Mean nearest-neighbour distance and surface energy of films that contain zinc

All mean nearest-neighbour distance and surface energy values in the following table come from PBE calculations in CP2K 2026.2. The table covers 10 films that contain zinc.

| crystal | crystal structure | film | mean nearest-neighbour distance (Å) | surface energy (J/m²) |
|---|---|---|---|---|
| ZnNi(110) | P4/mmm | 9.6 Å | 2.4938 | 1.6 |
| LiZn(111) | Fd-3m | 10.5 Å | 2.6106 | 1.3 |
| Sc2ZnPt(110) | Heusler | 9.3 Å | 2.7408 | 1.2 |
| Sr2ZnWO6(010) | P2_1/c | 8.4 Å | 1.9869 | 1.0 |
| ZnAl4Pd(100) | I422 | 9.3 Å | 2.5445 | 1.0 |
| ZnO(001) | rock salt | 8.5 Å | 2.1584 | 0.6 |
| ZnCdO2(110) | P4/mmm | 4.6 Å | 2.1694 | 0.4 |
| ZnSe(110) | zinc blende | 8.1 Å | 2.4343 | 0.3 |
| ZnCdHgTe3(010) | Imm2 | 6.9 Å | 2.7573 | 0.2 |
| ZnHgS2(11-20) | P3m1 | 7.9 Å | 2.3665 | 0.2 |

Sorting the table by surface energy does not bring the mean nearest-neighbour distance values into any recognizable order.